**Crystals that contain oxygen: volume per atom and density**

r2SCAN calculations in the unnamed plane-wave code gave the volume per atom and density listed here for 11 crystals that contain oxygen.

```
crystal                volume per atom (Å³)  density (g/cm³)
Ba3Lu2O6 (I4/mmm)                      18.0              7.2
CrPb2O5 (C2/m)                         16.2              7.0
NaLaZrHfO6 (Cm)                        13.4              6.5
SrTa2PbO6 (P4/mmm)                     13.2              9.5
SiGeO4 (P2)                            13.1              3.5
Ca2ZrNbO6 (I4/m)                       12.8              4.7
KLi3PbO4 (P-1)                         12.3              5.0
ZrW3O8 (P2/m)                          11.5              9.3
Hf3SiGe2Sn2O16 (Pmm2)                  11.1              7.5
Mo2O3 (R-3c)                           10.5              7.6
SnSiO4 (I4_1md)                         9.9              5.9
```

Of all entries, Ba3Lu2O6 has the largest volume per atom, at 18.0 Å³, while SnSiO4 has the smallest, at 9.9 Å³. These data show no clear trend of volume per atom with density. Dividing the mean atomic mass by the volume per atom gives the density. For u and Å³, the factor 1.6605 converts the result to g/cm³. The 3 crystals that contain silicon average 11.4 Å³ in volume per atom, the others 13.5 Å³. Not all of these crystals need be makeable: such calculations do not show this, and some exist only on paper.